**A look at substitution energy, maximum gap near the Fermi level and distance to the site's neighbours across chlorine-doped crystals**

So what's in the table: 11 chlorine-doped crystals, with substitution energy, maximum gap near the Fermi level and distance to the site's neighbours for each, worked out using rev-vdW-DF2 in VASP 6.6.1.

```
crystal    crystal structure                                                                defect  substitution energy (eV)  max. gap near the Fermi level (eV)  mean distance to neighbours (Å)
BiI                     C2/m                                            Cl-doped, cell of 24 atoms                     -0.34                                 0.6                             2.83
BiSbTeSe2                 Cm                                            Cl-doped, cell of 30 atoms                     -0.30                                 0.3                             2.96
InBr                    Cmcm                                            Cl-doped, cell of 24 atoms                     -0.15                                 1.1                             3.13
HfSnS4                  P3m1                                            Cl-doped, cell of 24 atoms                     -0.09                                 1.0                             2.66
PtSn2S6                 C2/m                                            Cl-doped, cell of 27 atoms                      0.15                                 0.8                             2.70
Ga2TeSe                  R3m  Cl-doped, −1.2% biaxial strain in the (0001) plane, cell of 28 atoms                      0.51                                 0.5                             2.62
WMoTe3Se                P3m1                                            Cl-doped, cell of 24 atoms                      0.57                                 0.5                             2.55
Mo4Se7S                   Pm                                            Cl-doped, cell of 24 atoms                      0.63                                 0.6                             2.53
MoTeSe                 P-6m2                                            Cl-doped, cell of 24 atoms                      0.64                                 0.4                             2.54
Ga2SeS                   R3m                                            Cl-doped, cell of 28 atoms                      0.77                                 1.0                             2.54
WMoTe3S                 P3m1                                            Cl-doped, cell of 24 atoms                      1.21                                 0.4                             2.57
```

The highest substitution energy in the table belongs to Cl-doped WMoTe3S, at 1.21 eV, and the lowest to Cl-doped BiI, at -0.34 eV. Crystals with a larger distance to the site's neighbours mostly have a lower substitution energy. Cl-doped WMoTe3S and Cl-doped Mo4Se7S don't follow the trend. The distance to the site's neighbours of Cl-doped WMoTe3S is 2.57 Å, that of Cl-doped Mo4Se7S 2.53 Å, yet Cl-doped WMoTe3S has the higher substitution energy: 1.21 eV against 0.63 eV. Compare Cl-doped InBr with Cl-doped BiI as well: Cl-doped InBr has a larger distance to the site's neighbours, 3.13 Å against 2.83 Å, and still its substitution energy of -0.15 eV is higher than the -0.34 eV we get for Cl-doped BiI. With distance to the site's neighbours at 2.55 Å and 2.57 Å, Cl-doped WMoTe3Se and Cl-doped WMoTe3S are practically twins there, but not in substitution energy, where they have 0.57 eV and 1.21 eV. Of the crystals listed, 4 contain molybdenum. Their substitution energy averages 0.76 eV, against 0.08 eV for the remaining ones. We treat the defects as neutral, with energies for atoms exchanged with the pure elements.